**Volume per atom, density and formation energy of crystals of space group Imm2**

Below are 15 crystals of space group Imm2 with their volume per atom, density and formation energy. The values come from calculations with PBE, run in the unnamed plane-wave code. The mean atomic mass is not a calculated result. It follows from the formula.

| crystal | mean atomic mass (u) | volume per atom (Å³) | density (g/cm³) | formation energy (eV/atom) |
|---|---|---|---|---|
| HfTiWO6 | 56.2 | 10.24 | 9.123 | -2.53 |
| HfTiTaO6 | 55.9 | 10.38 | 8.943 | -2.86 |
| ZrHfTiN3 | 59.9 | 11.25 | 8.845 | -1.67 |
| HfNbSnO6 | 54.0 | 11.04 | 8.123 | -2.38 |
| Hf3Ti3N8 | 56.5 | 12.25 | 7.658 | -1.42 |
| ReMoTe2S2 | 100.2 | 22.41 | 7.428 | -0.48 |
| ZrTi2Nb2N5 | 44.3 | 10.61 | 6.928 | -1.40 |
| PtSnSe2S2 | 89.3 | 24.71 | 6.001 | -0.38 |
| Zn3Sn2O5 | 51.4 | 15.04 | 5.672 | -1.17 |
| CsTlClF2 | 82.1 | 27.59 | 4.944 | -1.94 |
| AlIn3P2N2 | 57.7 | 19.64 | 4.875 | -0.09 |
| Si4Ge4PbC | 62.2 | 21.20 | 4.873 | 0.32 |
| ZnCd4S5 | 67.5 | 24.74 | 4.533 | -0.68 |
| TiVO4 | 27.1 | 11.38 | 3.960 | -2.66 |
| Li4Ag4S3O | 47.6 | 20.44 | 3.868 | -0.74 |

- The volume per atom and the mean atomic mass tend to rise together. A larger volume per atom mostly goes with a higher mean atomic mass.
- Compare TiVO4 and HfTiWO6. TiVO4 has a larger volume per atom, 11.38 Å³ against 10.24 Å³. Yet its mean atomic mass is lower, 27.1 u against 56.2 u.
- ZrHfTiN3 and TiVO4 are close in volume per atom (11.25 Å³ and 11.38 Å³). They are far apart in mean atomic mass (59.9 u and 27.1 u).
- The 6 crystals that contain titanium have a mean volume per atom of 11.02 Å³. The others have a mean of 20.76 Å³.
- The largest value of the volume per atom is 27.59 Å³, for CsTlClF2. The smallest is 10.24 Å³, for HfTiWO6.